Each row gives density, band gap and volume per atom for one of 14 crystals that contain sulfur. The numbers were calculated with PBEsol, using VASP.

| crystal | structure | density (g/cm³) | band gap (eV) | volume per atom (Å³) |
|---|---|---|---|---|
| Mg3SeS2 | P31m | 2.526 | 3.0 | 23.67 |
| LiYS2 | I-42d | 2.683 | 2.8 | 24.75 |
| Mg4Zn4Se3S5 | R3m | 3.558 | 1.8 | 22.05 |
| Sn4Se5S3 | Cm | 5.302 | 0.2 | 25.21 |
| InCuTeS | Cc | 5.660 | 0.2 | 24.79 |
| Sr2CuS3 | Immm | 4.057 | 0.0 | 22.85 |
| CdHgSeS | I-4m2 | 6.556 | 0.0 | 26.85 |
| In8Te3SeS4 | Cmm2 | 5.783 | 0.0 | 27.07 |
| V3S2 | R32 | 5.206 | 0.0 | 13.84 |
| Hg6TeSe3S2 | P3m1 | 7.863 | 0.0 | 28.72 |
| In3Ag5S4 | Cm | 5.608 | 0.0 | 24.97 |
| ZrS | wurtzite | 4.896 | 0.0 | 20.90 |
| TaNbW2S7O | Cm | 6.763 | 0.0 | 18.05 |
| Ge4TeSe2S | Pmmm | 5.747 | 0.0 | 21.96 |

Of all entries, Hg6TeSe3S2 has the highest density, 7.863 g/cm³. Mg3SeS2 has the lowest one, 2.526 g/cm³. Crystals with a higher density mostly have a smaller band gap. InCuTeS and Sr2CuS3 go against this tendency. InCuTeS has the higher density (5.660 g/cm³ against 4.057 g/cm³), but its band gap is larger (0.2 eV against 0.0 eV). The 4 crystals that contain tellurium have a mean density of 6.263 g/cm³. The others average 4.715 g/cm³.

Expect PBEsol band gaps to be on the small side. Measured values are usually larger.